Point defects in crystals that contain oxygen and their maximum gap near the Fermi level and maximum atomic spin moment

This section treats 10 point defects in crystals that contain oxygen. The table gives their maximum gap near the Fermi level and maximum atomic spin moment, each computed with HSE06@PBE in GPAW 26.7.0. The crystal structures used here come from an earlier relaxation with PBEsol.

| crystal | crystal structure | defect | max. gap near the Fermi level (eV) | max. spin moment of an atom (μB) |
|---|---|---|---|---|
| BaSb2O6 | P-31m | Sb vacancy, cell of 26 atoms | 1.87 | 0.414 |
| CdSeO3 | Pnma | 8.33% N | 2.20 | 0.244 |
| LaYO3 | P3m1 | Zr-doped, cell of 30 atoms | 4.22 | 0.152 |
| LaYTa2O8 | P2 | Ta interstitial, cell of 25 atoms | 3.26 | 0.362 |
| YTaO4 | P2/c | W-doped, cell of 24 atoms | 3.50 | 0.661 |
| SnO2 | P4_2/mnm | F interstitial, cell of 25 atoms | 1.84 | 0.280 |
| GeO2 | P4_12_12 | Sb-doped, cell of 24 atoms | 2.23 | 0.181 |
| YNbO4 | C2/c | 12.5% N | 2.60 | 0.250 |
| LiAlO2 | R-3m | F interstitial, −0.75% biaxial strain in the (0001) plane, cell of 29 atoms | 4.88 | 0.320 |
| SiO2 | P1 | H interstitial, cell of 25 atoms | 6.58 | 0.264 |

Across the table, the maximum gap near the Fermi level and the maximum atomic spin moment vary without a recognizable pattern. W-doped YTaO4 shows the largest maximum atomic spin moment in the table (0.661 μB), while Zr-doped LaYO3 shows the smallest (0.152 μB).